Crystals that contain indium compared by bulk modulus, Poisson's ratio and elastic constant C13

Here are 14 crystals that contain indium, each with its bulk modulus, Poisson's ratio and elastic constant C13 as calculated by PBEsol. The calculations were run in the unnamed code.

| crystal | structure | bulk modulus (GPa) | Poisson's ratio | C13 (GPa) |
|---|---|---|---|---|
| InCu2Au | P3m1 | 119.06 | 0.402 | 99 |
| InAuPdSb | P3m1 | 108.24 | 0.374 | 84 |
| AgInTe2 | I-42d | 44.55 | 0.353 | 39 |
| In4CoPd | P4/mmm | 96.46 | 0.345 | 75 |
| ScIn5N6 | P31m | 137.87 | 0.337 | 97 |
| In2CuSbSe2 | I-4m2 | 53.81 | 0.337 | 45 |
| AlIn5N6 | P3m1 | 143.22 | 0.322 | 94 |
| AlIn3N4 | P3m1 | 147.84 | 0.318 | 96 |
| In2O3 | R-3 | 130.75 | 0.301 | 74 |
| GaIn4N5 | R-3m | 185.47 | 0.297 | 96 |
| GaIn5As6 | P31m | 57.28 | 0.294 | 31 |
| GaIn3As4 | P3m1 | 57.59 | 0.293 | 31 |
| Ga2In5Sb7 | R3m | 44.65 | 0.287 | 26 |
| Al3In2AsP4 | R3m | 75.13 | 0.283 | 42 |

The bulk modulus and the elastic constant C13 are broadly linked, in that crystals with a higher bulk modulus mostly show a higher elastic constant C13. Compare AlIn5N6 and InCu2Au: the bulk modulus is higher for AlIn5N6 (143.22 GPa, against 119.06 GPa), while the elastic constant C13 is lower (94 GPa, against 99 GPa). In2O3 and InAuPdSb also go against the trend. Although In2O3 has the higher bulk modulus of the two (130.75 GPa versus 108.24 GPa), the elastic constant C13 of In2O3 is lower: 74 GPa, compared with 84 GPa for InAuPdSb. Of all the crystals in the table, GaIn4N5 has the highest bulk modulus, at 185.47 GPa, and AgInTe2 has the lowest, at 44.55 GPa. The 4 crystals that contain nitrogen have a mean bulk modulus of 153.60 GPa, while the rest average 78.75 GPa.